## Calculated effective hole mass and minimum direct gap of crystals that contain oxygen

With r2SCAN in VASP, the effective hole mass and minimum direct gap were calculated for 11 crystals that contain oxygen. The table collects the results. The geometries come from an earlier relaxation with PBEsol. No calculation is needed for the mean atomic mass, which follows from the formula alone.

| crystal | structure | mean atomic mass (u) | hole mass (mₑ) | minimum direct gap (eV) |
|---|---|---|---|---|
| Lu2GaInO6 | P-6m2 | 63 | 1.15 | 3.159 |
| IClO | R-3 | 59 | 1.17 | 1.726 |
| WSb2O6 | Aea2 | 58 | 1.86 | 1.328 |
| HgSO4 | F-43m | 49 | 5.90 | 2.523 |
| NbSbO4 | Cmmm | 46 | 0.80 | 0.470 |
| NbInO4 | Cmmm | 45 | 1.94 | 2.524 |
| Y2TiSnO6 | R32 | 44 | 2.38 | 1.085 |
| ScInO3 | Cm | 42 | 2.98 | 3.499 |
| Ti2GeSnO6 | Fm-3m | 38 | 0.41 | 1.582 |
| YScAl2O6 | P2_1/c | 28 | 1.22 | 3.975 |
| SiGeO4 | Cmmm | 27 | 1.27 | 3.841 |

No clear connection between minimum direct gap and effective hole mass can be seen in these data. At the top end of the effective hole mass range stands HgSO4 with 5.90 mₑ. The bottom end is Ti2GeSnO6 with 0.41 mₑ. Similar minimum direct gap (2.523 eV for HgSO4, 2.524 eV for NbInO4) goes here with a clearly different effective hole mass (5.90 mₑ and 1.94 mₑ).